# Computed surface energy and density of states near the Fermi level for films that contain boron

The table that follows reports the surface energy and density of states near the Fermi level of 9 films that contain boron, each calculated with PBEsol in GPAW.

```
crystal	crystal structure	film	surface energy (J/m²)	DOS within 0.2 eV of the Fermi level (states/eV per atom)
YB12(001)	Fm-3m	3.7 Å	3.789	0.371
Nb3B2(100)	P4/mbm	6.2 Å	3.489	0.838
TiB(001)	Pnma	6.8 Å	3.407	0.802
FeNiB(010)	Ima2	10.0 Å	3.208	0.783
CoNiB2(010)	Amm2	5.7 Å	3.180	0.664
LaB6(110)	Pm-3m	5.8 Å	3.060	0.462
CrB4(110)	Immm	7.3 Å	2.684	0.389
MgBC(11-20)	P-6m2	5.7 Å	1.774	0.277
Li2Pt3B(001)	P4_332	10.1 Å	1.648	0.267
```

The density of states near the Fermi level ranges from 0.267 states/eV per atom for Li2Pt3B(001) up to 0.838 states/eV per atom for Nb3B2(100). Crystals with a higher density of states near the Fermi level tend to have a higher surface energy as well. The trend does not hold for FeNiB(010) and YB12(001). Although the density of states near the Fermi level of FeNiB(010), 0.783 states/eV per atom, is higher than that of YB12(001), 0.371 states/eV per atom, its surface energy is lower, at 3.208 J/m² against 3.789 J/m².